## The maximum atomic orbital moment and maximum atomic spin moment of chromium-doped crystals

Here are 8 chromium-doped crystals with their maximum atomic orbital moment and maximum atomic spin moment. Every value comes from a PBEsol+SOC calculation run in VASP. For the geometry, an earlier relaxation with r2SCAN was used.

| crystal | crystal structure | defect | max. orbital moment of an atom (μB) | max. spin moment of an atom (μB) |
|---|---|---|---|---|
| MoB2 | P6/mmm | Cr-doped, cell of 24 atoms | 0.00 | 1.63 |
| Bi2SeO2 | I4/mmm | Cr-doped, cell of 25 atoms | 0.01 | 2.89 |
| Cu | fcc | Cr-doped, cell of 27 atoms | 0.01 | 3.16 |
| Si | diamond | Cr-doped, cell of 54 atoms | 0.02 | 2.32 |
| Ta2O5 | Cmmm | Cr-doped, cell of 28 atoms | 0.02 | 1.02 |
| Cu2ZnSnS4 | I-4 | Cr-doped, cell of 32 atoms | 0.04 | 3.42 |
| MgO | rock salt | Cr-doped, cell of 54 atoms | 0.04 | 3.55 |
| ZnS | zinc blende | Cr-doped, cell of 32 atoms | 0.11 | 3.45 |

A larger maximum atomic orbital moment mostly comes with a larger maximum atomic spin moment. Compare Cr-doped Si with Cr-doped Cu. Cr-doped Si has a larger maximum atomic orbital moment, 0.02 μB against 0.01 μB, and still its maximum atomic spin moment, at 2.32 μB, is smaller than that of Cr-doped Cu, at 3.16 μB. Of all the crystals here, Cr-doped MgO has the largest maximum atomic spin moment (3.55 μB) and Cr-doped Ta2O5 the smallest (1.02 μB).